Below are 12 crystals of four elements. We calculated their minimum direct gaps with LDA, using GPAW 26.7.0. Before these calculations, the structures were relaxed with a different method, r2SCAN. The mean atomic mass is not a calculated result. It follows from the formula.

\begin{tabular}{lrrr}
\hline
crystal & structure & minimum direct gap (eV) & mean atomic mass (u) \\
\hline
CdPbTeS & R3m & 0.76 & 119.82 \\
MgCdHgS3 & P3m1 & 0.61 & 72.25 \\
ZnCdSeS & Pmm2 & 0.71 & 72.21 \\
GaInAg2S4 & I-42m & 0.23 & 66.07 \\
Ba3HfTi2O9 & Pmm2 & 2.45 & 55.35 \\
Sr3HfSn2O9 & P4/mmm & 2.25 & 54.85 \\
Al4In2As3P3 & Cm & 1.39 & 54.60 \\
ZrHf2GeO8 & P-42m & 3.88 & 54.07 \\
Hf2TiSiO8 & Pm & 1.86 & 46.74 \\
LuYAl2O6 & P2\_1/c & 2.82 & 41.38 \\
KGaSiO4 & P6\_3 & 3.98 & 28.70 \\
Ti2SiGeO8 & I-4 & 2.46 & 27.04 \\
\hline
\end{tabular}

Compare the mean atomic mass and minimum direct gap columns. Mostly, where the mean atomic mass is higher, the minimum direct gap is smaller. Compare CdPbTeS (mean atomic mass 119.82 u, minimum direct gap 0.76 eV) with GaInAg2S4 (mean atomic mass 66.07 u, minimum direct gap 0.23 eV). CdPbTeS has the higher mean atomic mass, yet the larger minimum direct gap. There is a further exception. Ba3HfTi2O9 has a higher mean atomic mass than Al4In2As3P3, 55.35 u against 54.60 u. Its minimum direct gap, however, is larger. The values are 2.45 eV for Ba3HfTi2O9 and 1.39 eV for Al4In2As3P3.